## Minimum direct gaps in a set of crystals of two elements

This table covers minimum direct gaps for 12 crystals of two elements. The numbers come from calculations. They were run in PySCF with WC. The geometries were not relaxed in this step. They had been relaxed with PBEsol before. The atomic mass values are not results of the calculations. They follow from the composition in the formula.

<table>
<tr><th>crystal</th><th>mean atomic mass (u)</th><th>minimum direct gap (eV)</th></tr>
<tr><td>SiO2 (P4_12_12)</td><td>20</td><td>6.2</td></tr>
<tr><td>SiO2 (P2_13)</td><td>20</td><td>6.8</td></tr>
<tr><td>SiC (zinc blende)</td><td>20</td><td>4.5</td></tr>
<tr><td>Mg2Si (antifluorite)</td><td>26</td><td>1.9</td></tr>
<tr><td>TiO2 (P4_2/mnm)</td><td>27</td><td>1.8</td></tr>
<tr><td>ScN (P6_3/mmc)</td><td>29</td><td>1.1</td></tr>
<tr><td>GeO2 (P4_2/mnm)</td><td>35</td><td>1.5</td></tr>
<tr><td>GeC (P6_3mc)</td><td>42</td><td>3.5</td></tr>
<tr><td>Si3Sn (P-4m2)</td><td>51</td><td>0.5</td></tr>
<tr><td>KBr (P6_3/mmc)</td><td>60</td><td>4.3</td></tr>
<tr><td>BaSe3 (P-42_1m)</td><td>94</td><td>0.9</td></tr>
<tr><td>BaTe3 (P-42_1m)</td><td>130</td><td>0.8</td></tr>
</table>

- Among these crystals, SiO2 (P2_13) has the largest minimum direct gap. Si3Sn has the smallest one.
- There is an inverse trend here. Where the minimum direct gap is larger, the mean atomic mass is mostly lower.
- KBr and ScN break this trend. KBr has the larger minimum direct gap of the two, 4.3 eV against 1.1 eV. Yet its mean atomic mass is higher: 60 u against 29 u.
- A further exception follows. For GeC, the minimum direct gap is 3.5 eV. For TiO2, it is 1.8 eV. So GeC has the larger minimum direct gap. But the mean atomic mass of GeC is higher, at 42 u against 27 u for TiO2.
- The mean minimum direct gap is 4.0 eV for the 5 crystals that contain silicon. It is 2.0 eV for the remaining ones.